## Computed minimum direct gap, minimum optical phonon frequency, volume per atom and density for crystals that contain molybdenum

The following table presents calculated values of the minimum direct gap, minimum optical phonon frequency, volume per atom and density for 10 crystals that contain molybdenum. The calculations were performed in the unnamed code with rVV10.

```
crystal   structure  minimum direct gap (eV)  min. optical phonon at Γ (cm⁻¹)  volume per atom (Å³)  density (g/cm³)
MoO2            R3m                     1.32                            447.5                  11.5              6.1
ZnMoO4         C2/c                     2.65                             63.8                  12.3              5.1
MoO3         P2_1/m                     2.71                             91.9                  12.9              4.6
MoS2            R3m                     1.61                            269.5                  18.5              4.8
W2MoS6         P3m1                     1.41                             20.8                  18.5              6.5
MoSe2           R3m                     1.38                            157.8                  21.3              6.6
MoTeSe        P-6m2                     0.48                             23.5                  23.8              7.0
MoS3         P2_1/m                     0.55                             69.5                  24.3              3.3
Mo3Te5Se         R3                     0.32                             92.0                  26.1              7.1
MoTe2           R3m                     1.00                            111.9                  26.7              7.3
```

Among these crystals, the minimum optical phonon frequency is highest for MoO2 (447.5 cm⁻¹) and lowest for W2MoS6 (20.8 cm⁻¹). For the crystals considered here, the minimum optical phonon frequency and the volume per atom vary largely independently of each other. With values of 91.9 cm⁻¹ and 92.0 cm⁻¹, MoO3 and Mo3Te5Se are nearly alike in minimum optical phonon frequency, whereas their volume per atom of 12.9 Å³ and 26.1 Å³ sets them clearly apart. As one element is replaced by its heavier group neighbours (MoO2 447.5 cm⁻¹, MoS2 269.5 cm⁻¹, MoSe2 157.8 cm⁻¹, MoTe2 111.9 cm⁻¹), the minimum optical phonon frequency declines steadily.